We calculated the minimum direct gap, ionisation energy and electron affinity of 11 films with (010) faces with PBE, using SIESTA, and collected the results in the table below. We took structures that had already been relaxed with LDA.

| crystal | crystal structure | film | minimum direct gap (eV) | ionisation energy (eV) | electron affinity (eV) |
|---|---|---|---|---|---|
| SnSiO4(010) | Cmmm | 9.6 Å | 1.5 | 6.90 | 5.42 |
| SiGeSnN4(010) | P2_1/m | 6.2 Å | 0.7 | 5.69 | 4.98 |
| Ga3AlAs4(010) | Cm | 5.9 Å | 0.9 | 5.28 | 4.37 |
| Pt2TeSeS2(010) | Cm | 3.8 Å | 0.6 | 4.79 | 4.32 |
| Al4InSbAs4(010) | Imm2 | 4.1 Å | 1.6 | 4.99 | 3.48 |
| Sc2AlIn3N6(010) | C2/m | 9.5 Å | 0.7 | 3.78 | 3.09 |
| Zn2CdHg2Te5(010) | Cm | 4.4 Å | 2.2 | 5.07 | 2.83 |
| ZrHfO4(010) | Pmmn | 3.5 Å | 3.7 | 5.87 | 2.22 |
| BaSrCuO3(010) | Imm2 | 8.0 Å | 0.7 | 2.92 | 2.22 |
| ZrO2(010) | P2_1/c | 7.8 Å | 2.4 | 3.35 | 0.96 |
| Sr3Ca2O5(010) | C2/m | 5.2 Å | 1.4 | 2.26 | 0.86 |

Crystals with a higher ionisation energy tend to have a larger electron affinity as well, though not in every case. One exception is ZrHfO4(010) compared with Pt2TeSeS2(010): ZrHfO4(010) has the higher ionisation energy of the two (5.87 eV against 4.79 eV), yet its electron affinity is smaller (2.22 eV against 4.32 eV). For the electron affinity, the range runs from 0.86 eV for Sr3Ca2O5(010) up to 5.42 eV for SnSiO4(010).